Listed here are Poisson's ratio, elastic constant C13, longitudinal speed of sound and elastic constant C12 for 12 crystals of three elements. They were obtained from calculations with UPET at the PET-OMat-S level.

```json
[
  {"crystal": "GaHgRe2", "structure": "P4/mmm", "Poisson's ratio": 0.1853, "C13 (GPa)": 56.2, "longitudinal speed of sound (km/s)": 2.32, "C12 (GPa)": 15},
  {"crystal": "InPd2Sn", "structure": "P4/mmm", "Poisson's ratio": 0.4147, "C13 (GPa)": 91.2, "longitudinal speed of sound (km/s)": 3.53, "C12 (GPa)": 81},
  {"crystal": "In4NiCu7", "structure": "P-3m1", "Poisson's ratio": 0.4169, "C13 (GPa)": 67.1, "longitudinal speed of sound (km/s)": 3.84, "C12 (GPa)": 90},
  {"crystal": "MgTiPt2", "structure": "P4/mmm", "Poisson's ratio": 0.3295, "C13 (GPa)": 117.5, "longitudinal speed of sound (km/s)": 4.01, "C12 (GPa)": 98},
  {"crystal": "ZnSnAs2", "structure": "I-42d", "Poisson's ratio": 0.2699, "C13 (GPa)": 39.1, "longitudinal speed of sound (km/s)": 4.08, "C12 (GPa)": 39},
  {"crystal": "FeNi3Pt4", "structure": "P4mm", "Poisson's ratio": 0.2755, "C13 (GPa)": 118.3, "longitudinal speed of sound (km/s)": 4.14, "C12 (GPa)": 127},
  {"crystal": "CuPd2Sn", "structure": "P4/mmm", "Poisson's ratio": 0.3477, "C13 (GPa)": 117.4, "longitudinal speed of sound (km/s)": 4.33, "C12 (GPa)": 107},
  {"crystal": "MnGa2Cu", "structure": "P4/mmm", "Poisson's ratio": 0.3172, "C13 (GPa)": 93.5, "longitudinal speed of sound (km/s)": 4.68, "C12 (GPa)": 53},
  {"crystal": "CoW4P", "structure": "P4/mcc", "Poisson's ratio": 0.3410, "C13 (GPa)": 194.8, "longitudinal speed of sound (km/s)": 5.05, "C12 (GPa)": 247},
  {"crystal": "FeNi6Sb", "structure": "P4/mmm", "Poisson's ratio": 0.3158, "C13 (GPa)": 144.4, "longitudinal speed of sound (km/s)": 5.48, "C12 (GPa)": 133},
  {"crystal": "BPO4", "structure": "I-4", "Poisson's ratio": 0.0899, "C13 (GPa)": 44.9, "longitudinal speed of sound (km/s)": 7.53, "C12 (GPa)": -38},
  {"crystal": "Ti2NbN3", "structure": "P-3m1", "Poisson's ratio": 0.2916, "C13 (GPa)": 211.6, "longitudinal speed of sound (km/s)": 8.38, "C12 (GPa)": 161}
]
```

There is a tendency for the elastic constant C12 to be higher in crystals whose elastic constant C13 is higher, with some exceptions. MnGa2Cu and In4NiCu7 do not follow this tendency. MnGa2Cu has the higher elastic constant C13 (93.5 GPa against 67.1 GPa), but its elastic constant C12 (53 GPa) is lower than that of In4NiCu7 (90 GPa). At the upper end of the elastic constant C13 range is Ti2NbN3 with 211.6 GPa. At the lower end is ZnSnAs2 with 39.1 GPa.